Effective electron mass, mean nearest-neighbour distance and band gap of crystals that contain gallium

Here are effective electron mass, mean nearest-neighbour distance and band gap of 8 crystals that contain gallium. Every number comes from a PBE calculation in VASP.

```
crystal,electron mass (mₑ),mean nearest-neighbour distance (Å),band gap (eV)
YScGaN3 (Pmmm),0.382,2.2479,0.9
Li4Al3GaO8 (C2),0.475,1.8257,4.2
Al5GaIn2O12 (P1),0.315,1.8361,2.8
Sc2Al3GaIn2O12 (R3),0.373,1.9529,3.3
LuAlGaN3 (Imm2),0.192,2.0962,1.7
AlGa5As5P (P3m1),0.046,2.4578,0.5
AlGaO3 (R3),0.318,1.9032,3.7
Sc2GaBN4 (Pm),0.822,1.8034,1.9
```

Sorting by mean nearest-neighbour distance roughly reverses the order by effective electron mass, with a larger mean nearest-neighbour distance usually meaning a smaller effective electron mass. YScGaN3 goes against this: its mean nearest-neighbour distance is larger than that of Al5GaIn2O12 (2.2479 Å against 1.8361 Å), yet its effective electron mass is larger (0.382 mₑ against 0.315 mₑ). Li4Al3GaO8 and Sc2GaBN4 have nearly the same mean nearest-neighbour distance (1.8257 Å and 1.8034 Å) but clearly different effective electron mass (0.475 mₑ and 0.822 mₑ). Effective electron mass ranges from 0.046 mₑ for AlGa5As5P to 0.822 mₑ for Sc2GaBN4. For the 3 entries that contain scandium, the average effective electron mass comes to 0.526 mₑ, and for the remainder to 0.269 mₑ.